The table lists the electron affinity, mean nearest-neighbour distance and ionisation energy of 8 films with (001) faces. All values were calculated with PBE+D3 in CP2K.

```
crystal      crystal structure                    film  electron affinity (eV)  mean nearest-neighbour distance (Å)  ionisation energy (eV)
AlNO4(001)                P2_1                   7.9 Å                    6.63                                1.401                     8.3
GeO2(001)             P4_12_12                   9.0 Å                    5.90                                1.737                     7.9
SnO2(001)                 Pa-3                   7.7 Å                    6.89                                2.055                     7.4
TeO2(001)             P4_32_12                   5.6 Å                    5.48                                1.960                     6.3
KF(001)              rock salt                   8.1 Å                    0.68                                2.692                     5.9
MgO(001)                     –  8 Å, Mg at the surface                    1.46                                2.081                     5.4
CaSe(001)            rock salt                   5.9 Å                    2.42                                2.939                     5.0
MgZnO2(001)                  –  8 Å, Zn at the surface                    3.49                                2.081                     4.8
```

Crystals with a higher ionisation energy mostly have a smaller mean nearest-neighbour distance. The tendency has exceptions. KF(001) has a higher ionisation energy than MgZnO2(001), at 5.9 eV against 4.8 eV. Yet its mean nearest-neighbour distance is larger, at 2.692 Å against 2.081 Å. Of all entries, CaSe(001) shows the largest mean nearest-neighbour distance (2.939 Å). The smallest mean nearest-neighbour distance belongs to AlNO4(001) (1.401 Å).